### Table of maximum atomic spin moment and distance to the site's neighbours for point defects in crystals that contain sulfur

The following table gives maximum atomic spin moment and distance to the site's neighbours for 9 point defects in crystals that contain sulfur. The values were obtained with PBEsol, as implemented in VASP.

| crystal | crystal structure | defect | max. spin moment of an atom (μB) | mean distance to neighbours (Å) |
|---|---|---|---|---|
| Na2Zn2S3 | P2_1/c | Pb-doped, cell of 28 atoms | 0.262 | 2.94 |
| SnS2 | – | P-doped, sheet, cell of 36 atoms | 0.290 | 2.56 |
| MgS | wurtzite | 2.78% As | 0.300 | 2.59 |
| Pt2SnS6 | – | Br-doped, sheet, cell of 27 atoms | 0.359 | 2.88 |
| ScVSi2S2 | P4mm | In-doped, cell of 24 atoms | 0.382 | 2.70 |
| Co3S4 | Fd-3m | Fe-doped, cell of 28 atoms | 0.556 | 2.23 |
| MgCr2S4 | spinel | 12.5% Pd | 2.887 | 2.43 |
| Ga3SbS4 | I4/mmm | Mn-doped, cell of 32 atoms | 3.676 | 2.50 |
| Cs2MnS2 | Ibam | 12.5% P | 4.141 | 2.33 |

Among these crystals, the maximum atomic spin moment is largest for Cs2MnS2 with 12.5% P, at 4.141 μB, and smallest for Pb-doped Na2Zn2S3, at 0.262 μB. Crystals with a larger maximum atomic spin moment mostly have a smaller distance to the site's neighbours. The tendency fails for Br-doped Pt2SnS6 and P-doped SnS2. Although Br-doped Pt2SnS6 has the larger maximum atomic spin moment, 0.359 μB against 0.290 μB, its distance to the site's neighbours of 2.88 Å is larger than the 2.56 Å of P-doped SnS2.